**Crystals of four elements: density of states near the Fermi level, volume per atom and formation energy**

None of the values below were measured. The density of states near the Fermi level, volume per atom and formation energy of these 13 crystals of four elements were calculated with vdW-DF-C09 in SIESTA.

```
crystal             DOS within 0.2 eV of the Fermi level (states/eV per atom)  volume per atom (Å³)  formation energy (eV/atom)
GaInSbAs (R3m)                                                          0.105                29.346                      -0.083
SbAsTe2S (Cm)                                                           0.122                27.194                      -0.012
Ge2Sn2Pb3C3 (P3m1)                                                      0.239                22.552                       0.982
BaMnIrAs2 (I-4m2)                                                       0.547                20.570                      -0.598
BSbAsP (R3m)                                                            0.233                18.644                      -0.009
NiCu2PdSn4 (P-3m1)                                                      0.389                18.620                      -0.155
Ga2In2AsN3 (R3m)                                                        0.089                16.428                      -0.226
Ti4AlMo2Sn (R-3m)                                                       0.526                16.253                      -0.313
Ca2NbPbO6 (P4/mmm)                                                      0.088                14.405                      -2.427
Ta5AlSiC3 (R3m)                                                         0.342                13.361                      -0.632
SrNb2SnO6 (P4/mmm)                                                      0.340                13.120                      -2.702
Al3NiRhIr (P3m1)                                                        0.528                13.074                      -0.829
TiFeBi2O6 (R-3)                                                         0.389                12.124                      -1.895
```

Ge2Sn2Pb3C3 tops the list for formation energy with 0.982 eV/atom, while SrNb2SnO6 comes last with -2.702 eV/atom. Where the volume per atom is larger, the formation energy is mostly higher too. The tendency has exceptions, among them GaInSbAs and Ge2Sn2Pb3C3. Although the volume per atom of GaInSbAs is larger, at 29.346 Å³ against 22.552 Å³, its formation energy is lower: -0.083 eV/atom against 0.982 eV/atom. Likewise, the volume per atom of BaMnIrAs2 is larger than that of NiCu2PdSn4, 20.570 Å³ compared with 18.620 Å³, and still its formation energy is lower: -0.598 eV/atom for BaMnIrAs2, -0.155 eV/atom for NiCu2PdSn4.